## Band gaps for a set of crystals that contain germanium

This table holds calculated band gaps for 9 crystals that contain germanium. The calculations used PBEsol+U and were run in VASP. The crystal structures were relaxed beforehand with r2SCAN. Mean atomic mass comes from the chemical formula, not from the calculations. Whether every crystal here can be made is not shown by these calculations. Some are known only on paper.

\begin{tabular}{lrr}
\hline
crystal & mean atomic mass (u) & band gap (eV) \\
\hline
Cu2GeTeS2 (Imm2) & 65.24 & 0.5 \\
BaGe2PbO6 (P4/mmm) & 58.58 & 0.0 \\
Hf2TiGeO8 (P2) & 50.46 & 3.3 \\
Si2GePbO8 (P3m1) & 38.67 & 0.9 \\
ZnGeO3 (R3c) & 37.20 & 2.1 \\
Ti2GeSnO8 (P3) & 34.59 & 3.7 \\
TiGeO4 (P2\_1/c) & 30.75 & 2.0 \\
SiGeO4 (Imm2) & 27.45 & 4.2 \\
TiSi2GeO8 (P3m1) & 25.39 & 4.7 \\
\hline
\end{tabular}

Of all crystals listed, TiSi2GeO8 has the largest band gap (4.7 eV) and BaGe2PbO6 the smallest (0.0 eV). In most cases, the crystal with the higher mean atomic mass has the smaller band gap. The tendency does not hold for Hf2TiGeO8 and TiGeO4. Here Hf2TiGeO8 has the higher mean atomic mass, 50.46 u against 30.75 u, but a larger band gap, 3.3 eV against 2.0 eV.